Minimum direct gap, elastic constant C44 and bulk modulus of crystals of space group R3m that contain tellurium

Below are the minimum direct gap, elastic constant C44 and bulk modulus of 15 crystals of space group R3m that contain tellurium. Each value was computed with PBE in VASP 6.6.1.

| crystal | minimum direct gap (eV) | C44 (GPa) | bulk modulus (GPa) |
|---|---|---|---|
| LiYTe2 | 2.058 | 2 | 18 |
| CaMgTeSe | 1.845 | 29 | 47 |
| ZnBe3Te2S2 | 1.654 | 37 | 66 |
| Mg2TeS | 1.440 | 13 | 42 |
| Mg2BeCd2Te5 | 1.342 | 12 | 37 |
| MgZn4Te5 | 1.147 | 16 | 41 |
| MgPbTeSe | 0.943 | 27 | 45 |
| Be3HgTe2S2 | 0.851 | 29 | 60 |
| Be2Cd2Te3Se | 0.844 | 19 | 46 |
| CdPbTeSe | 0.836 | 21 | 47 |
| Zn4Te3Se | 0.604 | 21 | 46 |
| Mg2ZnHgTe4 | 0.573 | 12 | 36 |
| Zn5Te3Se2 | 0.493 | 21 | 48 |
| ZnCd3HgTe5 | 0.194 | 12 | 36 |
| Zn3Cd2Te3Se2 | 0.190 | 15 | 43 |

In most of the table, where the elastic constant C44 is higher, the bulk modulus is higher as well. MgPbTeSe and CdPbTeSe run against this tendency. Although the elastic constant C44 of MgPbTeSe is higher, 27 GPa as against 21 GPa, its bulk modulus (45 GPa) is lower than that of CdPbTeSe (47 GPa). The bulk modulus ranges from 18 GPa for LiYTe2 to 66 GPa for ZnBe3Te2S2.